Calculations with VASP at the r2SCAN level yielded the net spin moment per atom and band gap on the k-point mesh reported below for 8 crystals that contain oxygen. Prior to these calculations, all structures were relaxed with PBE+U. Zero stands for any gap under 0.1 eV. The mean atomic mass requires no calculation, as it is fixed by the chemical formula.

| crystal | net moment per atom (μB) | gap on the k-point mesh (eV) | mean atomic mass (u) |
|---|---|---|---|
| Li4Mn5Sn3O16 (Cm) | 0.68 | 0.14 | 33 |
| Li3Mn4NiO8 (C2/m) | 0.19 | 0.00 | 27 |
| Ba2Ni3AgO6 (Fmmm) | 0.08 | 0.00 | 55 |
| BaYFe4O7 (P1) | 0.07 | 0.00 | 43 |
| Li2CoO2F (P-3m1) | 0.00 | 1.96 | 21 |
| Cs2K4Mn2O7 (Pc) | 0.00 | 1.03 | 43 |
| CaMnSiO4 (Pnma) | 0.00 | 2.71 | 27 |
| ZnCr4FeO8 (Cm) | 0.00 | 0.66 | 33 |

In general, a larger band gap on the k-point mesh goes along with a smaller net spin moment per atom in this set. Not all pairs follow the trend. For Li4Mn5Sn3O16, the band gap on the k-point mesh is larger than for Ba2Ni3AgO6 (0.14 eV against 0.00 eV), while the net spin moment per atom of Li4Mn5Sn3O16 (0.68 μB) is larger than that of Ba2Ni3AgO6 (0.08 μB). A mean net spin moment per atom of 0.29 μB is found for the 3 crystals that contain lithium, against 0.03 μB for the remaining crystals.